### Calculated lattice parameter a and lattice parameter b for crystals of space group F222 that contain nickel

The table below lists 9 crystals of space group F222 that contain nickel with their lattice parameter a and lattice parameter b. All values were calculated with PET-OMat-S in UPET 0.3.1.

| crystal | a (Å) | b (Å) |
|---|---|---|
| Mg2ZnCd2Ni | 5.39 | 8.8259 |
| Hf3Co4Ni2Si6 | 5.24 | 9.7612 |
| HfCoNiSi2 | 5.23 | 9.7812 |
| ZrNiSi2Ge2 | 5.01 | 8.3926 |
| HfNiSi2Ge2 | 4.93 | 8.3211 |
| TaNiSi2Ge2 | 4.70 | 8.2910 |
| TiNiSi4 | 4.67 | 7.9901 |
| VNiSi2Ge2 | 4.61 | 8.1364 |
| NiWSi4 | 4.44 | 8.2570 |

The largest lattice parameter a in the table belongs to Mg2ZnCd2Ni, with 5.39 Å, and the smallest to NiWSi4, with 4.44 Å. Crystals with a larger lattice parameter b mostly have a larger lattice parameter a as well.

HfCoNiSi2 and Mg2ZnCd2Ni go against this tendency. With a lattice parameter b of 9.7812 Å, HfCoNiSi2 is above Mg2ZnCd2Ni (8.8259 Å), while the lattice parameter a of HfCoNiSi2, 5.23 Å, is smaller than that of Mg2ZnCd2Ni, 5.39 Å. The mean lattice parameter a is 5.13 Å for the 3 crystals that contain hafnium and 4.80 Å for all others.